For each of 14 films with (110) faces, the table shows the minimum direct gap, electron affinity and ionisation energy. These figures were computed with PBE, using CP2K. The crystal structures were relaxed beforehand with PBEsol.

```
crystal,crystal structure,film,minimum direct gap (eV),electron affinity (eV),ionisation energy (eV)
ZrSiO4(110),I4_1/amd,4.7 Å,4.064,3.843,7.815
CsRbNiF6(110),F-43m,9.2 Å,1.587,5.950,7.531
LiF(110),rock salt,21.3 Å,6.348,0.974,7.322
Mg2P2O7(110),C2/m,5.0 Å,4.527,2.772,7.272
CaV2O6(110),C2/m,3.4 Å,2.688,4.470,7.130
GaN(110),zinc blende,6.4 Å,1.798,4.158,5.814
BP(110),zinc blende,16.0 Å,1.492,5.053,5.466
GaInP2(110),I-42d,6.0 Å,0.837,4.758,5.367
InP(110),zinc blende,22.9 Å,0.956,4.318,5.274
In3As2P(110),–,"13 Å, P at the surface",0.593,4.381,4.974
MgO(110),–,"10 Å, Mg at the surface",2.032,2.727,4.760
SiGe(110),zinc blende,"9.8 Å, H-capped",1.209,3.385,4.594
Pb5TeS4(110),I4/m,6.7 Å,0.793,3.370,4.163
YSc3InN5(110),I4mm,4.6 Å,0.880,2.362,3.242
```

Among these crystals, LiF(110) has the largest minimum direct gap (6.348 eV) and In3As2P(110) the smallest minimum direct gap (0.593 eV). Where the ionisation energy is higher, the minimum direct gap is mostly larger too. CsRbNiF6(110) and CaV2O6(110) go against this. Although CsRbNiF6(110) has the higher ionisation energy of the two (7.531 eV and 7.130 eV), its minimum direct gap of 1.587 eV is smaller than the 2.688 eV of CaV2O6(110).